# Calculated lattice parameter a and formation energy in crystals of space group P4/nbm

Here 12 crystals of space group P4/nbm are listed with lattice parameter a and formation energy. These values were calculated in VASP with PBE. Unlike the other columns, the mean atomic mass follows directly from the formula.

```
crystal,a (Å),mean atomic mass (u),formation energy (eV/atom)
PtBi4,6.72,206.20,-0.113
NiBi4,6.59,178.92,0.035
Hf4AlGa,6.77,135.11,-0.336
Er2Ga12Ni,5.99,81.99,-0.336
Ho2Ga12Ni,6.00,81.68,-0.347
Dy2Ga12Ni,6.00,81.36,-0.359
Tb2Ga12Co,5.96,80.90,-0.352
HoCo2S4,6.87,58.72,-1.093
ZrHfO4,5.13,55.62,-3.454
Tm2Al12Ni,5.86,48.02,-0.260
Tb2MnAl12,5.90,46.44,-0.194
ZrNbO4,5.16,41.35,-2.884
```

The mean atomic mass and the lattice parameter a tend to rise together in this table. The tendency fails for Er2Ga12Ni and HoCo2S4. The mean atomic mass is 81.99 u for Er2Ga12Ni and 58.72 u for HoCo2S4. The lattice parameter a is 5.99 Å for Er2Ga12Ni and 6.87 Å for HoCo2S4, so that of Er2Ga12Ni is smaller. Of the crystals in the table, HoCo2S4 has the largest lattice parameter a, at 6.87 Å. The smallest lattice parameter a belongs to ZrHfO4, at 5.13 Å.